A table of volume per atom and formation energy for crystals of space group P-62m

Listed in the table are the volume per atom and formation energy of 15 crystals of space group P-62m, computed with PBE using the VASP 6.6.1 code. The mean atomic mass, by contrast, is not a result of the calculations. It can be found from the formula.

```
crystal,mean atomic mass (u),volume per atom (Å³),formation energy (eV/atom)
ZnCuSi,52,14.6,0.157
Co2NiAuAs2,87,13.9,0.153
Co9RhIr2,85,12.0,0.054
LaMg4Co,49,22.5,-0.028
RuRe5,172,14.7,-0.029
Co2NiIrAs2,86,13.2,-0.035
CaZrAg2Pb2,127,24.4,-0.188
HoVPd,107,19.6,-0.252
V3FeP2C,40,11.4,-0.611
TiPdGe,76,15.9,-0.679
Tb5NiBi3,164,27.1,-0.690
Ti3Co3Si2Ge,50,13.3,-0.713
Rb5NaSe3,76,42.7,-0.924
HfMoP,102,15.7,-0.974
TaNbN2,75,10.9,-1.166
```

In this table the volume per atom and the formation energy show no clear relation to each other.

PBE usually gives volumes slightly larger than measured, and so densities that are slightly too low.